The following 10 crystals of space group P2 are shown with band gap, lattice parameter c, volume per atom and density. The calculations used LDA and were run in SIESTA. Whether every crystal here can be made is not shown by such calculations. Some exist only on paper.

| crystal | band gap (eV) | c (Å) | volume per atom (Å³) | density (g/cm³) |
|---|---|---|---|---|
| Si10GeSn5 | 0.0 | 5.78 | 24.03 | 4.1 |
| ZrHfNbMoO8 | 0.0 | 5.76 | 13.19 | 6.2 |
| ZrHfTiMoO8 | 0.0 | 5.72 | 12.70 | 5.9 |
| ZrHfTiSiO8 | 2.6 | 5.51 | 11.64 | 5.6 |
| Y2TaNbO8 | 3.4 | 5.24 | 11.74 | 6.8 |
| ScTa2AlO8 | 3.6 | 4.95 | 10.50 | 7.4 |
| ZnCdWMoO8 | 2.4 | 4.93 | 11.27 | 7.2 |
| MgZnMo2O8 | 2.3 | 4.85 | 10.53 | 5.4 |
| TiTaNbSi6 | 0.0 | 4.71 | 13.92 | 6.5 |
| TiTaMoSi6 | 0.0 | 4.67 | 13.55 | 6.7 |

The volume per atom ranges from 10.50 Å³ for ScTa2AlO8 to 24.03 Å³ for Si10GeSn5. The band gap and the volume per atom tend to run opposite. A larger band gap usually comes with a smaller volume per atom. Y2TaNbO8 and MgZnMo2O8 go against this. The band gap of Y2TaNbO8 is larger, 3.4 eV against 2.3 eV. Yet its volume per atom is larger, 11.74 Å³ against 10.53 Å³. Of these crystals, 7 contain oxygen. Their mean volume per atom is 11.65 Å³, against 17.17 Å³ for the others.